For this table I ran VASP 6.6.1 with mBJ on 11 crystals of three elements and took their minimum direct gap and effective electron mass from the output. Before these calculations I had relaxed the crystal structures with PBEsol. Unlike the other columns, the mean atomic mass needs no calculation. The formula determines it.

```
crystal            minimum direct gap (eV)  electron mass (mₑ)  mean atomic mass (u)
LiAlO2 (P4_12_12)                      6.9                 0.6                  16.5
Si2SnO6 (C222)                         5.5                 0.8                  30.1
SnCO4 (C2)                             3.3                 0.6                  32.5
MgGa2O4 (spinel)                       5.5                 0.4                  32.5
Mg3SeS2 (I-4m2)                        4.5                 0.3                  36.0
AlInO3 (R32)                           4.6                 0.4                  38.0
Sc3TaO7 (C222_1)                       4.7                 1.7                  38.9
AlBiO4 (P3_221)                        2.8                 0.8                  50.0
K2PtS2 (Immm)                          2.5                 0.9                  67.5
K2Sn2Se5 (C2/c)                        1.8                 0.6                  78.9
ZrHf3Se8 (P-42m)                       1.1                 0.3                 104.9
```

The minimum direct gap ranges from 1.1 eV for ZrHf3Se8 up to 6.9 eV for LiAlO2. There is a loose tendency for crystals with a higher mean atomic mass to have a smaller minimum direct gap.

Compare Sc3TaO7 with SnCO4. The mean atomic mass of Sc3TaO7 is 38.9 u, that of SnCO4 32.5 u, but the minimum direct gap of Sc3TaO7, 4.7 eV, is larger than that of SnCO4, 3.3 eV. If I take only the 7 crystals that contain oxygen, the minimum direct gap averages 4.8 eV. The others average 2.5 eV.